### Films with (110) faces: mean nearest-neighbour distance and surface energy

The table below lists the mean nearest-neighbour distance and surface energy of 9 films with (110) faces, all calculated with PET-OMat-S+D3(BJ) in UPET 0.3.1.

```
crystal	crystal structure	film	mean nearest-neighbour distance (Å)	surface energy (J/m²)
Rb2ICl(110)	P4/mmm	8.8 Å	3.475	0.222
NaI(110)	rock salt	4.5 Å	3.038	0.288
HgTe(110)	zinc blende	9.4 Å	2.779	0.255
CdSe(110)	zinc blende	11.0 Å	2.624	0.458
MgSnAs2(110)	I-42d	6.5 Å	2.599	0.754
AlCuTe2(110)	I-42d	6.4 Å	2.563	0.515
ZrPtSi(110)	half-Heusler	8.6 Å	2.541	2.387
LuNiP(110)	half-Heusler	10.2 Å	2.433	1.863
CaB6(110)	Pm-3m	11.7 Å	1.844	3.186
```

The surface energy is highest for CaB6(110) (3.186 J/m²) and lowest for Rb2ICl(110) (0.222 J/m²). There is a tendency for a higher surface energy to go with a smaller mean nearest-neighbour distance. It is a tendency, not a strict rule. Compare NaI(110) with HgTe(110): the surface energy is 0.288 J/m² for NaI(110) and 0.255 J/m² for HgTe(110), so NaI(110) has the higher surface energy. Even so, its mean nearest-neighbour distance of 3.038 Å is larger than the 2.779 Å of HgTe(110).